### Density and maximum zone-centre phonon frequency without LO shift of crystals that contain tungsten

This table collects calculated density and maximum zone-centre phonon frequency without LO shift for 7 crystals that contain tungsten, obtained with PBE in VASP.

```
crystal            density (g/cm³)  max. phonon at Γ, no LO shift (cm⁻¹)
WS3 (P6/mmm)                  4.15                                 446.1
Sr2MgWO6 (I4/m)               6.25                                 812.0
WO3 (P4/ncc)                  6.77                                1038.9
In2WO6 (P4_2/mnm)             7.34                                 798.3
WGe2 (I4/mmm)                11.78                                 260.7
WN2 (P-6m2)                  12.14                                1057.0
WMo (Cmme)                   14.53                                 247.6
```

The density and the maximum zone-centre phonon frequency without LO shift appear unrelated across these crystals.